Crystals of space group Cm: band gaps

For 8 crystals of space group Cm, we calculate the band gaps with PW91, running the calculations in GPAW, and collect the results in the table below. The structures come from an earlier relaxation with PBEsol. One column, the mean atomic mass, stands apart: the formula determines it, not the calculations.

| crystal | band gap (eV) | mean atomic mass (u) |
|---|---|---|
| ZrCu | 0.00 | 77.4 |
| HfTa3NbC5 | 0.00 | 87.4 |
| Sn4Te3SeS4 | 0.00 | 88.7 |
| Ga2SiGeO7 | 3.12 | 32.0 |
| HfTiO4 | 3.14 | 48.4 |
| SrHfTa2O8 | 3.26 | 63.0 |
| Ta3Nb2C5 | 0.00 | 78.9 |
| Zn3CdTeSe3 | 0.38 | 84.1 |

Among the crystals, 3 contain oxygen. Their mean band gap is 3.17 eV, against 0.08 eV for all the others. Where the mean atomic mass is higher, the band gap tends to be smaller. The trend does not hold for SrHfTa2O8 and Ga2SiGeO7. The mean atomic mass of SrHfTa2O8 (63.0 u) exceeds that of Ga2SiGeO7 (32.0 u), while the band gap of SrHfTa2O8 (3.26 eV) is larger than the 3.12 eV of Ga2SiGeO7.